Below are the Fermi velocities for 10 crystals of space group P-3m1, calculated with LDA as implemented in VASP 6.6.1. The geometries used here come from an earlier relaxation with PBEsol. The mean atomic mass in the table is not a calculated result but follows directly from the formula.

| crystal | mean atomic mass (u) | mean Fermi velocity (×10⁵ m/s) |
|---|---|---|
| CuAu2 | 152 | 11.5 |
| CrPtTe2 | 126 | 4.7 |
| CuAuSn2 | 124 | 11.4 |
| LiAuSn2 | 110 | 9.9 |
| MnPdTe2 | 104 | 4.4 |
| MnFeTe2 | 91 | 2.9 |
| TiCrSb2 | 86 | 2.2 |
| TiCrSe2 | 64 | 2.8 |
| HfTiN2 | 64 | 4.2 |
| Nb2CN | 53 | 4.6 |

As a rough rule in this table, the mean atomic mass is higher for crystals whose Fermi velocity is higher, although not every pair follows it. The trend breaks for Nb2CN relative to MnFeTe2, where a higher Fermi velocity (4.6 ×10⁵ m/s rather than 2.9 ×10⁵ m/s) comes with a mean atomic mass that is lower, namely 53 u rather than 91 u.